For 18 crystals of space group R-3 that contain oxygen we calculated formation energy and maximum atomic spin moment with PBE, using Quantum ESPRESSO 7.5, and collected the results in the table. The mean atomic mass needs no calculation, since the formula already fixes it.

| crystal | formation energy (eV/atom) | max. spin moment of an atom (μB) | mean atomic mass (u) |
|---|---|---|---|
| MnFeC2O6 | −1.327 | 4.19 | 23.08 |
| MnNiC2O6 | −1.289 | 4.16 | 23.36 |
| Ti2MnCdO6 | −2.336 | 4.01 | 35.91 |
| CdFe2Sb2P6O24 | −1.830 | 3.83 | 29.64 |
| GaFeO3 | −1.482 | 3.67 | 34.71 |
| Y2MnAlO6 | −2.889 | 3.26 | 35.57 |
| CdCo2Sb2P6O24 | −1.738 | 2.90 | 29.82 |
| BaCo2P2O8 | −2.009 | 2.55 | 34.24 |
| BaCo2As2O8 | −1.378 | 2.52 | 41.00 |
| LiCoPO4 | −1.794 | 2.47 | 22.98 |
| Sr2LaRuO6 | −2.371 | 1.56 | 51.12 |
| VInB2O6 | −2.165 | 1.55 | 28.34 |
| Ba2LaRuO6 | −2.379 | 1.55 | 61.06 |
| Sr2LaIrO6 | −2.278 | 0.88 | 60.24 |
| Ca2LaIrO6 | −2.279 | 0.87 | 50.73 |
| La2CuSnO6 | −2.249 | 0.63 | 55.61 |
| MgOsO3 | −1.502 | 0.58 | 52.51 |
| Na2LiOs2O6 | −1.272 | 0.21 | 48.12 |

- The maximum atomic spin moment and the mean atomic mass tend to move in opposite directions: a larger maximum atomic spin moment usually comes with a lower mean atomic mass.
- An exception appears with Ti2MnCdO6 (maximum atomic spin moment 4.01 μB, mean atomic mass 35.91 u) and LiCoPO4 (maximum atomic spin moment 2.47 μB, mean atomic mass 22.98 u): the crystal with the larger maximum atomic spin moment, Ti2MnCdO6, has the higher mean atomic mass.
- For Sr2LaRuO6 and VInB2O6 the maximum atomic spin moment is almost the same, 1.56 μB and 1.55 μB, but the mean atomic masses differ clearly, at 51.12 u and 28.34 u.
- For the 4 crystals that contain manganese, the mean maximum atomic spin moment is 3.91 μB. For all other crystals it is 1.84 μB.